# Work function and surface energy calculated for films with (0001) faces

The values in the table were obtained from PBE calculations in Quantum ESPRESSO and cover the work function and surface energy of 18 films with (0001) faces.

| crystal | crystal structure | film | work function (eV) | surface energy (J/m²) |
|---|---|---|---|---|
| La(0001) | hcp | 15.2 Å | 3.2 | 0.7 |
| LiMg2(0001) | P6_3/mmc | 7.6 Å | 3.8 | 0.7 |
| In(0001) | R-3m | 22.7 Å | 3.8 | 0.3 |
| Cd(0001) | hcp | 10.6 Å | 3.8 | 0.2 |
| Zn(0001) | hcp | 12.4 Å | 4.1 | 0.4 |
| Hf3Sb(0001) | P6_3/mmc | 10.3 Å | 4.1 | 1.1 |
| In3Ni2(0001) | P-3m1 | 16.1 Å | 4.2 | 1.0 |
| MoSi2(0001) | P6_222 | 4.4 Å | 4.2 | 2.1 |
| TaSi2(0001) | P6_422 | 4.4 Å | 4.3 | 2.2 |
| Te(0001) | P3_221 | 10.0 Å | 4.5 | 0.3 |
| Zn3Cu(0001) | P6_3/mmc | 8.6 Å | 4.5 | 0.8 |
| Ag(0001) | hcp | 7.2 Å | 4.5 | 0.8 |
| Cu(0001) | hcp | 6.3 Å | 4.8 | 1.4 |
| FeCo2(0001) | P-3m1 | 6.2 Å | 4.9 | 2.2 |
| Ru(0001) | hcp | 10.6 Å | 4.9 | 2.7 |
| TiNi3(0001) | P6_3/mmc | 10.4 Å | 5.0 | 2.1 |
| Re(0001) | P6_3/mmc | 11.2 Å | 5.1 | 2.7 |
| Pd(0001) | P6_3/mmc | 6.8 Å | 5.2 | 1.3 |

On the whole, the work function was larger where the surface energy was higher, although the tendency was not strict. Against this tendency, Hf3Sb(0001) had a higher surface energy than Te(0001) (1.1 J/m² against 0.3 J/m²) but a work function that was smaller (4.1 eV against 4.5 eV).